### Outward shift of the neighbours, maximum gap near the Fermi level, maximum shift of a host atom and defect formation energy for a set of point defects in crystals that contain gallium

Below are outward shift of the neighbours, maximum gap near the Fermi level, maximum shift of a host atom and defect formation energy for 17 point defects in crystals that contain gallium. These are calculated values, obtained with PBE in VASP.

| crystal | crystal structure | defect | mean outward shift of neighbours (Å) | max. gap near the Fermi level (eV) | max. shift of a host atom (Å) | defect formation energy (eV) |
|---|---|---|---|---|---|---|
| AlGaIn2N4 | Cm | Al-on-In antisite (site 1 of 2), cell of 32 atoms | -0.19 | 0.8 | 0.209 | -2.73 |
| GaInN2 | P-4m2 | Ga-on-In antisite, cell of 32 atoms | -0.16 | 0.2 | 0.156 | -1.08 |
| AlGa3O6 | Cm | Al-on-Ga antisite (site 3 of 3), cell of 30 atoms | -0.07 | 2.6 | 0.076 | -2.90 |
| Ga3InN4 | Pm | N vacancy (site 4 of 4), cell of 31 atoms | -0.07 | 1.8 | 0.222 | 1.88 |
| GaSb3Te4Se2 | – | Te vacancy (site 2 of 4), sheet, cell of 19 atoms | -0.06 | 0.4 | 1.198 | 0.93 |
| Al2GaInO6 | R3 | O vacancy (3-fold site), cell of 39 atoms | -0.05 | 2.3 | 0.482 | 4.82 |
| AlGaO3 | Cm | O vacancy (site 2 of 6), cell of 29 atoms | -0.03 | 2.0 | 0.146 | 6.27 |
| GaAlSb2 | R3m | Al-on-Ga antisite, cell of 28 atoms | 0.00 | 0.3 | 0.004 | -0.02 |
| TiTaGaO6 | P4_2nm | Ga-on-Ti antisite, cell of 36 atoms | 0.03 | 1.9 | 0.056 | 5.48 |
| Ga3AlN4 | P3m1 | Ga-on-Al antisite, cell of 32 atoms | 0.05 | 2.1 | 0.060 | 1.84 |
| Al3GaAs2P2 | Pm | P-on-Al antisite (site 3 of 3), cell of 32 atoms | 0.06 | 0.7 | 0.137 | 2.77 |
| AlGaSbAs | Pmm2 | As-on-Ga antisite, cell of 32 atoms | 0.11 | 0.2 | 0.204 | 1.35 |
| GaInO3 | R32 | In-on-Ga antisite, cell of 40 atoms | 0.11 | 1.4 | 0.156 | 0.69 |
| Al3GaO6 | R-3 | Al vacancy (site 1 of 2), cell of 39 atoms | 0.12 | 4.3 | 0.316 | 12.09 |
| AlGa3In2N6 | Pm | In-on-Ga antisite (site 1 of 3), cell of 24 atoms | 0.13 | 0.5 | 0.149 | 1.30 |
| Ga3NO3 | R-3m | Ga vacancy (next to 6 O), cell of 27 atoms | 0.16 | 1.9 | 0.191 | 7.15 |
| Al2GaInN4 | P-42m | In-on-Al antisite, cell of 32 atoms | 0.22 | 1.6 | 0.218 | 3.18 |

Of all crystals listed, the Te vacancy in GaSb3Te4Se2 has the largest maximum shift of a host atom (1.198 Å) and the Al-on-Ga antisite in GaAlSb2 the smallest (0.004 Å). No clear link between the defect formation energy and the maximum shift of a host atom is seen here. The mean maximum shift of a host atom is 0.469 Å for crystals that contain antimony, of which there are 3. For the rest it is 0.184 Å. The energies below are for neutral defects, with atoms exchanged with the pure elements.